Values of lattice parameter c, basal-plane Drude plasma energy and c-axis product of resistivity and mean free path for crystals of space group I4/m

Each row of the table is one of 6 crystals of space group I4/m. The columns hold lattice parameter c, basal-plane Drude plasma energy and c-axis product of resistivity and mean free path, and these were computed in the unnamed code with r2SCAN.

| crystal | c (Å) | basal-plane Drude plasma energy (eV) | c-axis product of resistivity and mean free path (×10⁻¹⁶ Ω m²) |
|---|---|---|---|
| Ni4Mo | 3.521 | 2.946 | 8.8 |
| Al4Co | 3.770 | 4.184 | 9.8 |
| Cu4Mo | 3.879 | 2.863 | 11.4 |
| Pt4Mo | 3.905 | 4.057 | 12.4 |
| Al4Cu | 3.927 | 9.566 | 5.9 |
| Al4Ag | 4.028 | 9.142 | 6.4 |

The c-axis product of resistivity and mean free path and the basal-plane Drude plasma energy tend to move in opposite directions. A crystal with a larger c-axis product of resistivity and mean free path usually has a lower basal-plane Drude plasma energy. The tendency does not hold everywhere. Take Al4Co and Ni4Mo. The c-axis product of resistivity and mean free path of Al4Co is 9.8 ×10⁻¹⁶ Ω m² and that of Ni4Mo is 8.8 ×10⁻¹⁶ Ω m², so Al4Co has the larger c-axis product of resistivity and mean free path. Even so, the basal-plane Drude plasma energy of Al4Co is higher than that of Ni4Mo, 4.184 eV compared with 2.946 eV. The c-axis product of resistivity and mean free path is largest for Pt4Mo (12.4 ×10⁻¹⁶ Ω m²) and smallest for Al4Cu (5.9 ×10⁻¹⁶ Ω m²). Averaged over the 3 crystals that contain molybdenum, the c-axis product of resistivity and mean free path is 10.9 ×10⁻¹⁶ Ω m². Averaged over all other crystals, it is 7.4 ×10⁻¹⁶ Ω m².